The density, minimum optical phonon frequency, maximum zone-centre phonon frequency without LO shift and volume per atom shown here for 12 crystals that contain vanadium were not measured but calculated, with MACE-MPA-0 as implemented in MACE.

```
crystal          density (g/cm³)  min. optical phonon at Γ (cm⁻¹)  max. phonon at Γ, no LO shift (cm⁻¹)  volume per atom (Å³)
Hf3V3C4 (P3m1)              9.26                           -51.86                                   588                  13.2
RbVCuN2 (P-4m2)             4.51                            37.31                                   480                  16.8
HfVH3 (Cmcm)                9.05                            56.45                                  1589                   8.5
Ti3VSi4 (Pmmm)              4.53                            60.57                                   379                  14.0
VGa2 (P6_222)               7.01                            60.60                                   228                  15.0
ZrHfVGeO8 (I-4)             6.67                            69.18                                   742                  10.8
V2MnCo (P4/mmm)             7.48                           141.87                                   296                  12.0
Ta3V3B8 (Cm)                9.69                           143.65                                   798                   9.6
VAlNi2O6 (R3)               5.01                           176.44                                   748                   9.7
TiVSi4 (P2/c)               4.42                           187.92                                   412                  13.2
VSi2 (Fddd)                 4.72                           200.52                                   422                  12.6
VFeB8 (P2/m)                4.31                           250.60                                   885                   7.4
```

The maximum zone-centre phonon frequency without LO shift and the volume per atom tended to move in opposite directions: where the maximum zone-centre phonon frequency without LO shift was higher, the volume per atom was usually smaller. This did not hold for RbVCuN2 and V2MnCo. The maximum zone-centre phonon frequency without LO shift of RbVCuN2, 480 cm⁻¹, exceeded that of V2MnCo, 296 cm⁻¹, but the volume per atom of RbVCuN2 was larger, at 16.8 Å³ against 12.0 Å³. Of the crystals in the table, RbVCuN2 had the largest volume per atom, at 16.8 Å³, and VFeB8 the smallest, at 7.4 Å³.

Where a frequency in the table appeared as a negative number, it stood for an imaginary frequency, and the structure was therefore not stable in that form.